Using the unnamed code with PBEsol, longitudinal speed of sound, transverse speed of sound and Poisson's ratio were calculated for 16 crystals of space group Cmm2. The table gives the results.

```
crystal,longitudinal speed of sound (km/s),transverse speed of sound (km/s),Poisson's ratio
Si5GeSn2,5.78,3.354,0.245
AlGa3Sb2As2,4.55,2.613,0.255
Hf2SiGeO8,7.14,4.005,0.271
SiGeSn2O8,7.72,4.319,0.273
HfSiGeSnO8,7.50,4.144,0.280
FeCu3Se2S2,3.62,1.994,0.282
Si5Sn2C,6.01,3.295,0.285
Mg2Bi3SbO12,5.64,3.062,0.291
TiNbSiGe,6.08,3.216,0.306
TaNbW2,4.84,2.409,0.335
Ta2NbWMo2,5.03,2.430,0.348
TiTaW2,4.61,2.224,0.349
ZnCd3Te2S2,3.73,1.789,0.350
Mg3Zn2Hg3Se8,3.63,1.731,0.353
Zn2Cd3Hg3Se8,3.43,1.608,0.359
MgCd3Se2S2,4.05,1.861,0.366
```

The Poisson's ratio ranges from 0.245 for Si5GeSn2 to 0.366 for MgCd3Se2S2. A higher transverse speed of sound tends to come with a lower Poisson's ratio in this set. Compare SiGeSn2O8 with Si5GeSn2. The transverse speed of sound of SiGeSn2O8 is 4.319 km/s, that of Si5GeSn2 3.354 km/s, and yet the Poisson's ratio of SiGeSn2O8 (0.273) is higher than that of Si5GeSn2 (0.245). The 3 crystals that contain cadmium have a mean Poisson's ratio of 0.358. The others average 0.298.